The table below lists the electron affinity, mean nearest-neighbour distance and ionisation energy of 13 films that contain zirconium, all calculated with PBEsol in VASP 6.6.1.

| crystal | crystal structure | film | electron affinity (eV) | mean nearest-neighbour distance (Å) | ionisation energy (eV) |
|---|---|---|---|---|---|
| ZrHfO4(100) | P2_1 | 10.1 Å | 3.722 | 2.0509 | 7.10 |
| ZrO2(001) | rutile | 6.5 Å | 2.547 | 1.9538 | 6.50 |
| ZrSnO4(001) | I4_1/amd | 3.4 Å | 5.569 | 1.8212 | 6.35 |
| ZrTiS4(010) | P2_1/m | 5.5 Å | 5.638 | 2.3330 | 6.13 |
| ZrTiO4(100) | C2/m | 15.2 Å | 4.092 | 1.9629 | 6.04 |
| Zr3Ti2O10(100) | – | 9 Å, Ti at the surface | 4.298 | 1.9695 | 5.97 |
| ZrHfSe4(100) | I-4m2 | 10.5 Å | 5.307 | 2.5398 | 5.78 |
| ZrTiPb2O6(010) | Amm2 | 4.0 Å | 3.671 | 1.9834 | 5.00 |
| Zr2N2O(001) | Pnma | 12.6 Å | 3.841 | 2.1006 | 4.95 |
| BaZrS3(001) | Pnma | 3.5 Å | 4.076 | 2.5635 | 4.72 |
| ZrSe2(100) | Pca2_1 | 13.3 Å | 3.312 | 2.5855 | 4.10 |
| CaZrNi2Sb2(11-20) | R3m | 6.5 Å | 3.861 | 2.5627 | 3.94 |
| Sr2ZrHfN4(010) | C2/m | 5.0 Å | 2.496 | 2.2463 | 2.67 |

The largest mean nearest-neighbour distance belongs to ZrSe2(100) (2.5855 Å), while ZrSnO4(001) has the smallest (1.8212 Å). The ionisation energy and the mean nearest-neighbour distance are broadly linked in an inverse way, in that crystals with a higher ionisation energy mostly show a smaller mean nearest-neighbour distance. One exception is ZrTiS4(010). Its ionisation energy of 6.13 eV is higher than the 5.00 eV of ZrTiPb2O6(010), but its mean nearest-neighbour distance, at 2.3330 Å, is larger than that of ZrTiPb2O6(010), at 1.9834 Å.